Survey of maximum atomic spin moment and maximum gap near the Fermi level across point defects in crystals that contain oxygen

This section reports calculated maximum atomic spin moment and maximum gap near the Fermi level for 17 point defects in crystals that contain oxygen. All values come from LDA calculations carried out in SIESTA. Note on method: the structures were relaxed with PBEsol ahead of, and independently of, the calculations reported here.

```json
[
  {"crystal": "K4IrO4", "crystal structure": "I4/m", "defect": "Ir interstitial, cell of 37 atoms", "max. spin moment of an atom (μB)": 1.508, "max. gap near the Fermi level (eV)": 0.22},
  {"crystal": "Ba2ZrSnO6", "crystal structure": "P4/mmm", "defect": "P-doped, cell of 40 atoms", "max. spin moment of an atom (μB)": 0.493, "max. gap near the Fermi level (eV)": 0.36},
  {"crystal": "CaCr2O4", "crystal structure": "spinel", "defect": "Pt-doped, cell of 28 atoms", "max. spin moment of an atom (μB)": 2.822, "max. gap near the Fermi level (eV)": 0.47},
  {"crystal": "AlFeBi2O6", "crystal structure": "R3", "defect": "Ge-doped, cell of 40 atoms", "max. spin moment of an atom (μB)": 3.838, "max. gap near the Fermi level (eV)": 0.60},
  {"crystal": "Ta2O5", "crystal structure": "Cmmm", "defect": "20% N", "max. spin moment of an atom (μB)": 0.764, "max. gap near the Fermi level (eV)": 0.78},
  {"crystal": "CdAs2O6", "crystal structure": "P-31m", "defect": "As vacancy, cell of 26 atoms", "max. spin moment of an atom (μB)": 0.624, "max. gap near the Fermi level (eV)": 1.20},
  {"crystal": "K2TaSbO6", "crystal structure": "Fm-3m", "defect": "far pair of N dopants, cell of 40 atoms", "max. spin moment of an atom (μB)": 0.729, "max. gap near the Fermi level (eV)": 1.44},
  {"crystal": "SnC3O8", "crystal structure": "C2", "defect": "Ga-doped, cell of 24 atoms", "max. spin moment of an atom (μB)": 0.311, "max. gap near the Fermi level (eV)": 1.75},
  {"crystal": "Na2TaNbO6", "crystal structure": "R-3", "defect": "Na-on-Nb antisite, cell of 40 atoms", "max. spin moment of an atom (μB)": 0.400, "max. gap near the Fermi level (eV)": 1.92},
  {"crystal": "LiNbO3", "crystal structure": "R3c", "defect": "Nb vacancy, cell of 39 atoms", "max. spin moment of an atom (μB)": 0.983, "max. gap near the Fermi level (eV)": 2.11},
  {"crystal": "AlInO3", "crystal structure": "P6_3/mmc", "defect": "In vacancy, cell of 29 atoms", "max. spin moment of an atom (μB)": 0.318, "max. gap near the Fermi level (eV)": 2.26},
  {"crystal": "LiTaO3", "crystal structure": "Cmcm", "defect": "Br-doped, cell of 30 atoms", "max. spin moment of an atom (μB)": 0.419, "max. gap near the Fermi level (eV)": 2.44},
  {"crystal": "Hf3TiO8", "crystal structure": "I-42m", "defect": "Hf vacancy (8-fold site), cell of 23 atoms", "max. spin moment of an atom (μB)": 0.497, "max. gap near the Fermi level (eV)": 2.84},
  {"crystal": "GeO2", "crystal structure": "P3_221", "defect": "16.7% Al", "max. spin moment of an atom (μB)": 0.270, "max. gap near the Fermi level (eV)": 2.92},
  {"crystal": "ZrHfO4", "crystal structure": "I4_1/a", "defect": "Li interstitial, cell of 25 atoms", "max. spin moment of an atom (μB)": 0.152, "max. gap near the Fermi level (eV)": 3.45},
  {"crystal": "SiO2", "crystal structure": "C2", "defect": "25% Al", "max. spin moment of an atom (μB)": 0.318, "max. gap near the Fermi level (eV)": 5.57},
  {"crystal": "BeO", "crystal structure": "wurtzite", "defect": "Be vacancy, cell of 35 atoms", "max. spin moment of an atom (μB)": 0.385, "max. gap near the Fermi level (eV)": 7.08}
]
```

The maximum gap near the Fermi level and the maximum atomic spin moment broadly move in opposite directions: entries whose maximum gap near the Fermi level is larger mostly have a maximum atomic spin moment that is smaller. An exception is the Nb vacancy in LiNbO3 compared with P-doped Ba2ZrSnO6: although the maximum gap near the Fermi level of the Nb vacancy in LiNbO3 is larger (2.11 eV against 0.36 eV), its maximum atomic spin moment is larger (0.983 μB against 0.493 μB). Likewise, the Hf vacancy in Hf3TiO8 has a larger maximum gap near the Fermi level than Ga-doped SnC3O8 (2.84 eV and 1.75 eV respectively), whereas its maximum atomic spin moment, at 0.497 μB, is larger than that of Ga-doped SnC3O8, at 0.311 μB. In terms of maximum atomic spin moment, Ge-doped AlFeBi2O6 (3.838 μB) and the Li interstitial in ZrHfO4 (0.152 μB) mark the two ends of the range.